Calculated values of minimum direct gaps are reported here for 14 crystals that contain magnesium. They were obtained with SIESTA 5.4.2 at the PBE level. All calculations used structures that had been relaxed beforehand with PBEsol. We note that the mean atomic mass follows from the composition and was not computed.

```
crystal     structure  minimum direct gap (eV)  mean atomic mass (u)
MgHg2Te2S        Imm2                      0.2                   119
MgZnTe2           R3m                      1.6                    86
RbMg4ScAs4       P2/m                      0.6                    53
LaMg2TaO6        C2/m                      3.3                    46
MgSn2O5          Cmcm                      2.0                    43
Mg2HfTiO6       Fm-3m                      1.2                    37
SrMgO2           Pnma                      3.1                    36
Mg6SiGe2         Immm                      0.5                    35
Mg2SnO4        spinel                      2.2                    33
MgGeO3           C2/c                      2.8                    29
Mg2ZnO3         P-3m1                      3.3                    27
MgSiN2         Pna2_1                      4.6                    20
Mg3BeO4          P3m1                      4.0                    18
MgCO3            R-3c                      5.7                    17
```

On the whole, the mean atomic mass tends to be lower where the minimum direct gap is larger. LaMg2TaO6 and Mg6SiGe2 depart from this trend: LaMg2TaO6 has the larger minimum direct gap (3.3 eV against 0.5 eV), yet its mean atomic mass is higher (46 u against 35 u). The values of minimum direct gap span the interval between 0.2 eV, for MgHg2Te2S, and 5.7 eV, for MgCO3.